# Computed band gaps for crystals that contain oxygen

The table below lists the band gaps of 16 crystals that contain oxygen, as calculated with r2SCAN+D4 in the unnamed code. The mean atomic mass is given by the composition and is therefore independent of the calculations reported here.

```
crystal	mean atomic mass (u)	band gap (eV)
B2O3 (P3_121)	14	7.39
TiO2 (Pbca)	27	2.74
AgNO3 (R3c)	34	2.21
Sb2O3 (Fd-3m)	58	3.53
SnO2 (P4_2/mnm)	50	1.84
Ag2O3 (Fdd2)	53	0.74
Li2ZrO3 (C2/c)	26	4.47
HgCr2O4 (spinel)	53	0.77
SrMoO4 (I4_1/a)	41	4.16
CaMoO4 (I4_1/a)	33	3.80
BaSnO3 (cubic perovskite)	61	1.65
Ga2O3 (corundum)	37	3.65
SrO (CsCl type)	52	3.31
TiO2 (C2/m)	27	3.22
TeO2 (Pbca)	53	2.63
SiO2 (P4_12_12)	20	6.43
```

Of the crystals in the table, B2O3 has the largest band gap, at 7.39 eV, and Ag2O3 the smallest, at 0.74 eV. Where the mean atomic mass is higher, the band gap is usually smaller. One departure from the trend concerns Sb2O3 and AgNO3. With a mean atomic mass of 58 u, Sb2O3 lies above AgNO3 at 34 u, but its band gap, 3.53 eV, is larger than that of AgNO3, 2.21 eV.